Data for films that contain silicon: ionisation energy, electron affinity and band gap

Listed below are 8 films that contain silicon with their ionisation energy, electron affinity and band gap. All values were computed with PW91 using SIESTA. Before the calculations reported here, each structure was relaxed using PBEsol.

| crystal | crystal structure | film | ionisation energy (eV) | electron affinity (eV) | band gap (eV) |
|---|---|---|---|---|---|
| Si2N2O(010) | Cmc2_1 | 5.5 Å | 6.40 | 3.71 | 2.69 |
| Sc2TiSiO7(010) | Cm | 13.0 Å | 6.08 | 2.25 | 3.83 |
| SiGeO4(001) | P2_1 | 7.0 Å | 7.99 | 5.17 | 2.81 |
| Si7Sn(010) | Cmm2 | 19.0 Å, H-capped | 4.32 | 3.95 | 0.37 |
| TiSiC2(11-20) | P6_3mc | 8.1 Å | 4.03 | 3.43 | 0.60 |
| Si3C(100) | Pmn2_1 | 10.0 Å | 4.78 | 4.29 | 0.49 |
| SiO2(0001) | P3_221 | 7.3 Å | 8.58 | 4.85 | 3.72 |
| HfNiSi(110) | half-Heusler | 4.0 Å | 3.59 | 3.33 | 0.26 |

SiO2(0001) has the highest ionisation energy in the table, 8.58 eV. The lowest is that of HfNiSi(110), 3.59 eV. The table shows a broad positive relation between ionisation energy and band gap: a higher ionisation energy usually accompanies a larger band gap. The trend does not hold for SiGeO4(001) relative to Sc2TiSiO7(010): ionisation energy 7.99 eV against 6.08 eV, band gap 2.81 eV against 3.83 eV. The crystal with the higher ionisation energy thus has the smaller band gap. For the 4 members that contain oxygen, the mean ionisation energy is 7.26 eV. For all other members it is 4.18 eV.